**Defect formation energy, outward shift of the neighbours and maximum shift of a host atom of point defects in crystals that contain arsenic**

We report defect formation energy, outward shift of the neighbours and maximum shift of a host atom of 11 point defects in crystals that contain arsenic, all computed with MACE-MPA-0 using MACE 0.3.16.

```
crystal	crystal structure	defect	defect formation energy (eV)	mean outward shift of neighbours (Å)	max. shift of a host atom (Å)
Al8AsP7	R3m	Al vacancy (site 4 of 8), cell of 47 atoms	3.99	-0.15	0.2
Al3As2P	C222	As vacancy (site 2 of 3), cell of 23 atoms	3.50	-0.31	0.3
Ca2AsH	P4/mmm	As vacancy, cell of 31 atoms	3.57	0.09	0.1
BaHfAs2	R-3m	Hf-on-Ba antisite, cell of 28 atoms	1.85	-0.10	0.1
CoAs	Pnma	As vacancy, cell of 31 atoms	2.17	0.11	0.1
Ca2AuAs	Immm	Au-on-Ca antisite, −3% biaxial strain in the (110) plane, cell of 32 atoms	1.72	-0.04	0.2
Ga2InAs2N	P3m1	As vacancy (next to 4 Ga), cell of 23 atoms	2.47	-0.29	0.7
Ga2In2AsP3	R3m	As vacancy, cell of 31 atoms	1.28	-0.46	0.5
WAs2	C2/m	As vacancy (6-fold site), cell of 35 atoms	1.64	-0.01	0.1
AlAs	I-4m2	Al vacancy, −1% biaxial strain in the (001) plane, cell of 31 atoms	3.29	-0.26	0.3
Al4GaAs5	Imm2	As-on-Al antisite (site 2 of 2), cell of 30 atoms	1.83	0.07	0.1
```

The maximum shift of a host atom appears unrelated to the defect formation energy within this set. A mean defect formation energy of 3.15 eV holds for the 4 crystals that contain aluminium, compared with 2.10 eV for the others. The Al vacancy in Al8AsP7 has the highest defect formation energy (3.99 eV), the As vacancy in Ga2In2AsP3 the lowest (1.28 eV). All defects are neutral. Their energies are for atom exchange with the pure elements.